### Mean nearest-neighbour distance and elastic constant C44 of crystals that contain mercury, calculated values

For this sheet I ran PBEsol calculations in VASP 6.6.1 on 17 crystals that contain mercury. The table gives the resulting mean nearest-neighbour distance and elastic constant C44.

```json
[
  {"crystal": "Mg5HgO6", "structure": "P4/mmm", "mean nearest-neighbour distance (Å)": 2.085, "C44 (GPa)": 71},
  {"crystal": "Zn2HgS3", "structure": "I-4m2", "mean nearest-neighbour distance (Å)": 2.363, "C44 (GPa)": 36},
  {"crystal": "Be3HgSeS3", "structure": "P3m1", "mean nearest-neighbour distance (Å)": 2.166, "C44 (GPa)": 36},
  {"crystal": "Cu2HgSiSe4", "structure": "I-42m", "mean nearest-neighbour distance (Å)": 2.379, "C44 (GPa)": 34},
  {"crystal": "ZrHgS3", "structure": "R-3c", "mean nearest-neighbour distance (Å)": 2.487, "C44 (GPa)": 28},
  {"crystal": "Zn3Hg2Te5", "structure": "I-4m2", "mean nearest-neighbour distance (Å)": 2.690, "C44 (GPa)": 26},
  {"crystal": "GaAuHg2Te4", "structure": "I-4", "mean nearest-neighbour distance (Å)": 2.702, "C44 (GPa)": 24},
  {"crystal": "Mg3HgSe4", "structure": "P-43m", "mean nearest-neighbour distance (Å)": 2.581, "C44 (GPa)": 22},
  {"crystal": "CdHg4Te5", "structure": "I-4m2", "mean nearest-neighbour distance (Å)": 2.819, "C44 (GPa)": 20},
  {"crystal": "Hg2TeSe", "structure": "P-4m2", "mean nearest-neighbour distance (Å)": 2.716, "C44 (GPa)": 19},
  {"crystal": "Hg3Te2S", "structure": "I-4m2", "mean nearest-neighbour distance (Å)": 2.704, "C44 (GPa)": 18},
  {"crystal": "Na2HgO2", "structure": "I4/mmm", "mean nearest-neighbour distance (Å)": 2.127, "C44 (GPa)": 12},
  {"crystal": "CdHg5Te6", "structure": "P31m", "mean nearest-neighbour distance (Å)": 2.819, "C44 (GPa)": 11},
  {"crystal": "HgCdTe2", "structure": "P3m1", "mean nearest-neighbour distance (Å)": 2.817, "C44 (GPa)": 11},
  {"crystal": "CsHgBr3", "structure": "cubic perovskite", "mean nearest-neighbour distance (Å)": 3.000, "C44 (GPa)": 8},
  {"crystal": "Cs4HgP2", "structure": "R-3m", "mean nearest-neighbour distance (Å)": 3.051, "C44 (GPa)": 5},
  {"crystal": "Hg2Ge", "structure": "antifluorite", "mean nearest-neighbour distance (Å)": 2.851, "C44 (GPa)": 1}
]
```

The elastic constant C44 ranges from 1 GPa for Hg2Ge up to 71 GPa for Mg5HgO6. The elastic constant C44 and the mean nearest-neighbour distance tend to move in opposite directions: where the elastic constant C44 is higher, the mean nearest-neighbour distance is mostly smaller. One counterexample is Zn3Hg2Te5 compared with Na2HgO2. Its elastic constant C44 is higher (26 GPa versus 12 GPa), while its mean nearest-neighbour distance is larger (2.690 Å versus 2.127 Å).